## A table of density, minimum direct gap and volume per atom for crystals that contain lutetium

We calculated the density, minimum direct gap and volume per atom of 15 crystals that contain lutetium with PBEsol, using SIESTA. The results are shown in the table below. Unlike the other columns, the mean atomic mass needs no calculation of this kind. We can work it out from the formula alone.

\begin{tabular}{lrrrrr}
\hline
crystal & structure & density (g/cm³) & mean atomic mass (u) & minimum direct gap (eV) & volume per atom (Å³) \\
\hline
RbLuTe2 & R-3m & 6.1 & 128.9 & 1.98 & 34.875 \\
LuTa2AlSe8 & Cm & 6.4 & 99.6 & 0.43 & 25.813 \\
Lu2O3 & P-3m1 & 10.5 & 79.6 & 3.77 & 12.575 \\
LuAgO2 & R-3m & 8.4 & 78.7 & 2.74 & 15.514 \\
Lu2ZnS4 & spinel & 5.8 & 77.7 & 0.45 & 22.114 \\
LuTaO4 & P-4m2 & 10.6 & 70.0 & 2.63 & 10.999 \\
Ba2LuSbO6 & Fm-3m & 7.6 & 66.7 & 3.11 & 14.637 \\
LuYO3 & P2\_1/m & 8.0 & 62.4 & 4.16 & 12.917 \\
LuF3 & ReO3 type & 5.0 & 58.0 & 6.46 & 19.253 \\
LuMgNO & P4/mmm & 8.0 & 57.3 & 0.69 & 11.831 \\
LuScO3 & P2/m & 7.6 & 53.6 & 3.94 & 11.742 \\
LuAl2BiO6 & P4/mmm & 8.6 & 53.4 & 2.93 & 10.264 \\
LuAlO3 & P2\_1/m & 7.4 & 50.0 & 3.52 & 11.225 \\
LiLuF4 & I4\_1/a & 6.2 & 43.0 & 7.39 & 11.547 \\
LuScSi2O7 & C2 & 4.9 & 35.3 & 4.82 & 11.909 \\
\hline
\end{tabular}

Of all the crystals in the table, RbLuTe2 has the largest volume per atom, at 34.875 Å³, and LuAl2BiO6 has the smallest volume per atom, at 10.264 Å³. The mean atomic mass and the volume per atom tend to go together here. In most cases, a crystal whose mean atomic mass is higher also has a volume per atom that is larger, although there can be exceptions. We can see an exception when we compare LuTaO4 with LuScSi2O7. LuTaO4 has the higher mean atomic mass (70.0 u against 35.3 u), and yet its volume per atom of 10.999 Å³ is smaller than the 11.909 Å³ of LuScSi2O7.